For 10 point defects in crystals that contain arsenic, the distance to the site's neighbours and change in volume per atom were calculated with MACE-MPA-0 in MACE. The results are given below.

\begin{tabular}{lrrrr}
\hline
crystal & crystal structure & defect & mean distance to neighbours (Å) & change in volume (\%) \\
\hline
CdSiAs2 & I-42d & Ag-doped, cell of 32 atoms & 2.59 & -0.265 \\
MnNiCu2As2 & P2\_1/m & 25\% Sb & 2.74 & 2.071 \\
ZrHfAs2 & P-6m2 & Sb-doped, cell of 32 atoms & 2.91 & 1.100 \\
Ga3SbAs2 & P3m1 & 5.56\% Sn & 2.74 & 1.363 \\
KAs4ClO6 & P6/mmm & Bi-doped, cell of 36 atoms & 2.20 & 9.150 \\
Al7GaAs8 & P-4m2 & Pb-doped, cell of 32 atoms & 2.72 & 1.782 \\
ScAlAs2 & R-3m & 25\% S & 2.70 & -2.107 \\
SrIn2As2 & P6\_3/mmc & P-doped, cell of 30 atoms & 2.69 & -0.751 \\
B2SbAs & R3m & P-doped, cell of 64 atoms & 2.07 & -0.384 \\
MgSnAs2 & R3m & 14.3\% In & 2.66 & 0.809 \\
\hline
\end{tabular}

Sb-doped ZrHfAs2 shows the largest distance to the site's neighbours in the table (2.91 Å). The smallest distance to the site's neighbours belongs to P-doped B2SbAs (2.07 Å). Knowing the change in volume per atom of a crystal here says little about its distance to the site's neighbours.